The table lists the volume per atom and density of 12 crystals of the CsCl type that contain boron, calculated with PBE in the unnamed code. The mean atomic mass is not a result of the calculations but follows from the formula. Slightly larger volumes than measured, and thus slightly lower densities, are usually obtained with PBE.

\begin{tabular}{lrrr}
\hline
crystal & volume per atom (Å³) & mean atomic mass (u) & density (g/cm³) \\
\hline
BiB & 18.9 & 109.89 & 9.6 \\
BBi & 19.0 & 109.89 & 9.6 \\
ZrB & 13.9 & 51.02 & 6.1 \\
BAs & 12.8 & 42.87 & 5.6 \\
GaB & 12.2 & 40.27 & 5.5 \\
YB & 16.6 & 49.86 & 5.0 \\
CsB & 32.1 & 71.86 & 3.7 \\
BP & 10.0 & 20.89 & 3.5 \\
BN & 6.2 & 12.41 & 3.3 \\
CaB & 17.4 & 25.44 & 2.4 \\
MgB & 12.1 & 17.56 & 2.4 \\
BF & 11.0 & 14.90 & 2.3 \\
\hline
\end{tabular}

The series BN 3.3 g/cm³, BP 3.5 g/cm³, BAs 5.6 g/cm³, in which one element is exchanged down its group, shows the density rising at each step. A higher density mostly goes with a higher mean atomic mass. An exception is seen for BAs and CsB: BAs has the higher density of the two (5.6 g/cm³ against 3.7 g/cm³), yet its mean atomic mass is lower (42.87 u against 71.86 u). The lower density of CsB compared with BAs is explained by its larger volume per atom, 32.1 Å³ against 12.8 Å³. The higher mean atomic mass of CsB is outweighed by this, as density is mean atomic mass over volume per atom.